**Volume per atom and density of crystals of space group I4/mcm**

Here we look at 14 crystals of space group I4/mcm. Their volume per atom and density, given in the table, come from calculations with MACE-MPA-0 carried out in MACE. Unlike the other columns, the mean atomic mass needs no calculation of this kind, since it follows from the formula.

| crystal | volume per atom (Å³) | density (g/cm³) | mean atomic mass (u) |
|---|---|---|---|
| Li5VP2O9 | 10.38 | 2.743 | 17.15 |
| KNiF3 | 13.48 | 3.813 | 30.96 |
| GaSe | 24.31 | 5.079 | 74.35 |
| V5SiB2 | 11.36 | 5.561 | 38.05 |
| MgPbSe2 | 25.22 | 6.411 | 97.36 |
| CaPbO3 | 14.49 | 6.766 | 59.05 |
| CrFe4SiB2 | 9.64 | 7.000 | 40.64 |
| LaGaO3 | 12.08 | 7.053 | 51.33 |
| SrPbO3 | 15.30 | 7.443 | 68.56 |
| BaPbO3 | 16.41 | 7.944 | 78.51 |
| Ni2B | 8.82 | 8.041 | 42.73 |
| PdPb2 | 24.32 | 11.855 | 173.61 |
| AuPb2 | 26.92 | 12.573 | 203.79 |
| Ta2Be | 14.86 | 13.818 | 123.64 |

As a rule, though not without exceptions, a higher density goes together with a higher mean atomic mass in this table. Ni2B and MgPbSe2 go against this tendency. Ni2B has the higher density (8.041 g/cm³ against 6.411 g/cm³), yet its mean atomic mass is lower: 42.73 u against 97.36 u. One might expect MgPbSe2, with its heavier atoms, to be the denser crystal. Its atoms, however, occupy more space, with a volume per atom of 25.22 Å³ compared with 8.82 Å³ for Ni2B. Density is the mean atomic mass divided by the volume per atom, and here the larger volume wins, so MgPbSe2 is the less dense.